## A table of crystals that contain nitrogen with maximum zone-centre phonon frequency without LO shift and band gap

We ran PBE+D3(BJ) in VASP on 8 crystals that contain nitrogen. What came out is the maximum zone-centre phonon frequency without LO shift and band gap you see in the table.

| crystal | structure | max. phonon at Γ, no LO shift (cm⁻¹) | band gap (eV) |
|---|---|---|---|
| GePN3 | Amm2 | 1087.65 | 0.764 |
| HfBrN | Pmmn | 678.58 | 2.129 |
| InB3PN3 | Pmm2 | 1452.72 | 0.171 |
| Sn2BrN | Pmn2_1 | 498.99 | 0.270 |
| ZnSiN2 | P-6m2 | 718.64 | 0.000 |
| SiGeN2 | R3m | 903.38 | 1.723 |
| Al2PN | R3m | 648.74 | 0.000 |
| InBPN | P-6m2 | 743.47 | 0.000 |

Sort by the maximum zone-centre phonon frequency without LO shift and look at the band gap. It jumps around. No clear relation.